Below are the lattice parameter a, band gap and density of 10 crystals of space group P-43m that contain selenium, all computed with PBE using Quantum ESPRESSO 7.5.

| crystal | a (Å) | band gap (eV) | density (g/cm³) |
|---|---|---|---|
| Zn4SeS3 | 5.5112 | 1.7 | 4.33 |
| Zn4TeSe3 | 5.8474 | 0.9 | 5.20 |
| ZnCd3Se4 | 6.0800 | 0.6 | 5.31 |
| Zn4Te3Se | 6.0677 | 0.9 | 5.38 |
| Cd4Te3Se | 6.5228 | 0.5 | 5.45 |
| Zn3HgSe4 | 5.8624 | 0.5 | 5.87 |
| TaCu3Se4 | 5.7165 | 1.6 | 6.11 |
| ZnHg3Se4 | 6.1272 | 0.0 | 7.10 |
| Hg4Te3Se | 6.5678 | 0.0 | 7.41 |
| Hg4TeSe3 | 6.3675 | 0.0 | 7.51 |

The lattice parameter a ranges from 5.5112 Å for Zn4SeS3 to 6.5678 Å for Hg4Te3Se. In most cases, a crystal with a larger band gap has a smaller lattice parameter a. Compare Cd4Te3Se and ZnHg3Se4: the band gap of Cd4Te3Se is larger (0.5 eV against 0.0 eV), but its lattice parameter a is larger (6.5228 Å against 6.1272 Å).

PBE tends to give band gaps below the measured values.